# Table of surface energy and mean nearest-neighbour distance for films that contain cobalt

This table covers 19 films that contain cobalt. For each it gives surface energy and mean nearest-neighbour distance, as calculated with MEAM using LAMMPS.

```
crystal        crystal structure    film  surface energy (J/m²)  mean nearest-neighbour distance (Å)
Al2CoNi(110)              P4/mmm   6.1 Å                  1.491                                2.421
CoPt(001)                   Pmma  13.7 Å                  2.070                                2.596
Fe2CoNi3(100)                 C2   4.1 Å                  1.876                                2.430
CoNi2(100)                  C2/m  12.0 Å                  1.700                                2.469
CoPd(11-20)                 R-3m   7.9 Å                  2.036                                2.560
FeCo4(001)                  Immm  12.6 Å                  2.058                                2.441
Co2Pd(110)                I4/mmm   5.6 Å                  2.176                                2.468
TiCo(110)              CsCl type   6.3 Å                  2.857                                2.511
Fe2Co3(001)               I4/mmm   7.1 Å                  2.745                                2.445
MnCo2Ni(110)                Pmm2   8.2 Å                  1.646                                2.455
Fe2Co(100)                  Fmmm   5.6 Å                  2.384                                2.417
MnFeCo2(010)                Imm2   8.0 Å                  2.047                                2.412
CoNi6(100)                  C2/m  14.9 Å                  1.887                                2.460
Co6Pd(100)                  C2/m   8.4 Å                  2.130                                2.439
Fe4Co(0001)                 R-3m  12.3 Å                  2.737                                2.417
AlCo(110)              CsCl type  12.0 Å                  1.768                                2.423
Al3CoNi2(010)             P2_1/m   4.0 Å                  1.378                                2.401
FeCo2(0001)            CdI2 type  12.3 Å                  1.907                                2.497
Mn2FeCo(110)               F-43m   4.0 Å                  1.805                                2.470
```

The surface energy ranges from 1.378 J/m² for Al3CoNi2(010) to 2.857 J/m² for TiCo(110). In this table, the mean nearest-neighbour distance does not clearly track the surface energy.